**Crystals of space group P4mm that contain nitrogen, formation energy, lattice parameter a, minimum optical phonon frequency and maximum zone-centre phonon frequency without LO shift**

The table lists formation energy, lattice parameter a, minimum optical phonon frequency and maximum zone-centre phonon frequency without LO shift for 16 crystals of space group P4mm that contain nitrogen, calculated with PET-OMat-S in UPET 0.3.1.

<table>
<tr><th>crystal</th><th>formation energy (eV/atom)</th><th>a (Å)</th><th>min. optical phonon at Γ (cm⁻¹)</th><th>max. phonon at Γ, no LO shift (cm⁻¹)</th></tr>
<tr><td>Sr2NbGaN4</td><td>-0.790</td><td>3.9474</td><td>-53.0</td><td>789</td></tr>
<tr><td>Sr2GaPN4</td><td>-0.500</td><td>3.7660</td><td>-339.6</td><td>974</td></tr>
<tr><td>YScGa2N4</td><td>-0.882</td><td>3.3089</td><td>-244.4</td><td>734</td></tr>
<tr><td>YSc4InN6</td><td>-1.528</td><td>3.2692</td><td>93.3</td><td>627</td></tr>
<tr><td>YSc4AlN6</td><td>-1.695</td><td>3.2264</td><td>-206.3</td><td>753</td></tr>
<tr><td>YSc4GaN6</td><td>-1.549</td><td>3.2237</td><td>-165.3</td><td>612</td></tr>
<tr><td>ZrTaNb2N4</td><td>-1.166</td><td>3.1233</td><td>64.7</td><td>572</td></tr>
<tr><td>Hf2MoSiN4</td><td>-0.910</td><td>3.1217</td><td>-373.5</td><td>720</td></tr>
<tr><td>Hf2TiVN4</td><td>-1.590</td><td>3.1135</td><td>104.6</td><td>648</td></tr>
<tr><td>HfV2WN2</td><td>-0.754</td><td>3.1113</td><td>99.2</td><td>625</td></tr>
<tr><td>Hf2WMoN4</td><td>-0.962</td><td>3.0867</td><td>71.1</td><td>590</td></tr>
<tr><td>HfCrW2N2</td><td>-0.599</td><td>3.0741</td><td>106.6</td><td>635</td></tr>
<tr><td>TaNbCr2N2</td><td>-0.735</td><td>3.0320</td><td>114.7</td><td>561</td></tr>
<tr><td>Ta3Cr3N4</td><td>-0.747</td><td>3.0117</td><td>62.1</td><td>665</td></tr>
<tr><td>TaCr2WN2</td><td>-0.474</td><td>2.9985</td><td>98.0</td><td>577</td></tr>
<tr><td>Cr2WMoN2</td><td>-0.243</td><td>2.9701</td><td>120.3</td><td>558</td></tr>
</table>

In most cases, the larger the lattice parameter a, the higher the maximum zone-centre phonon frequency without LO shift. Against the tendency: lattice parameter a 3.1233 Å for ZrTaNb2N4 and 3.0117 Å for Ta3Cr3N4, maximum zone-centre phonon frequency without LO shift 572 cm⁻¹ and 665 cm⁻¹. The maximum zone-centre phonon frequency without LO shift of ZrTaNb2N4 is thus lower despite its larger lattice parameter a. Lattice parameter a ranges from 2.9701 Å for Cr2WMoN2 to 3.9474 Å for Sr2NbGaN4. With only one element changing down its group, the lattice parameter a does not move monotonically (YSc4AlN6 3.2264 Å, YSc4GaN6 3.2237 Å, YSc4InN6 3.2692 Å). Negative entries in the table denote imaginary phonon frequencies. An imaginary frequency means the structure is not stable in this form. Whether each crystal can be synthesized is not established by these calculations, and some are known only on paper.